This section collects density of states near the Fermi level and distance to the site's neighbours for 18 point defects in crystals that contain platinum. All values are my own PBEsol results from VASP.

| crystal | crystal structure | defect | DOS within 0.4 eV of the Fermi level (states/eV per atom) | mean distance to neighbours (Å) |
|---|---|---|---|---|
| Pt | fcc | 6.25% Ni | 1.559 | 2.7277 |
| PtRh | R-3m | 25% Ni | 1.485 | 2.6902 |
| AuPt3 | Cmmm | 4.17% Ag | 1.041 | 2.8090 |
| NiCu8Pt3 | Pmmm | 6.25% Co | 0.674 | 2.5721 |
| TiAl3NiPt | Amm2 | 16.7% Mg | 0.514 | 2.7399 |
| CuPt | R-3m | 6.25% Ag | 0.512 | 2.7195 |
| Al2CuPt2 | P3m1 | Co-doped, cell of 30 atoms | 0.462 | 2.5456 |
| Al6Ni3PtRu2 | P4/mmm | Fe-doped, cell of 48 atoms | 0.428 | 2.6851 |
| Al2Pt | I4/mmm | Cu-doped, +1% biaxial strain in the (001) plane, cell of 24 atoms | 0.391 | 2.5158 |
| Zn2AuPtGe2 | R3m | Ga-doped, cell of 24 atoms | 0.377 | 2.8127 |
| PtSn | NiAs type | Ni-doped, cell of 32 atoms | 0.354 | 2.6636 |
| PtSeS | – | 12.5% As, sheet | 0.338 | 2.4451 |
| Ni3PtSi2Ge2 | Pm | 16.7% Cu | 0.326 | 2.6380 |
| Pt4SiGe3 | Pm | 6.25% Ag | 0.292 | 2.7409 |
| Pt2SiGe | P2_1/m | 25% Zn | 0.282 | 2.7143 |
| Pt2Si | I4/mmm | Cu-doped, cell of 24 atoms | 0.278 | 2.6691 |
| Pt3IrSi4 | Pm | 16.7% Ag | 0.236 | 2.6773 |
| Ga3Pt2 | P-3m1 | 16.7% Sn | 0.199 | 2.9353 |

The density of states near the Fermi level ranges from 0.199 states/eV per atom for Ga3Pt2 with 16.7% Sn to 1.559 states/eV per atom for Pt with 6.25% Ni. There is no evident tendency linking distance to the site's neighbours and density of states near the Fermi level among these entries. Taking only the 5 crystals that contain silicon, the mean density of states near the Fermi level is 0.283 states/eV per atom, compared with 0.641 states/eV per atom for all other entries. Although the distance to the site's neighbours of AuPt3 with 4.17% Ag (2.8090 Å) is close to that of Ga-doped Zn2AuPtGe2 (2.8127 Å), their values of density of states near the Fermi level, 1.041 states/eV per atom and 0.377 states/eV per atom, are well separated.